Below are 6 crystals of space group P4mm that contain phosphorus. Their lattice parameter c and density come from calculations with SCAN, run in VASP 6.6.1.

| crystal | c (Å) | density (g/cm³) |
|---|---|---|
| Zn2PbBiP | 8.04 | 7.6 |
| BaPd2GeP | 5.27 | 7.4 |
| BaPd2SbP | 6.14 | 7.2 |
| BaPd2AsP | 5.83 | 7.1 |
| Zn2PbSbP | 7.85 | 6.6 |
| Zn2PbAsP | 6.93 | 6.4 |

Knowing the lattice parameter c of a crystal here tells us little about its density. The two are not clearly related.

We should keep one limit in mind. These calculations cannot tell us whether every crystal here can actually be made, and some exist only on paper.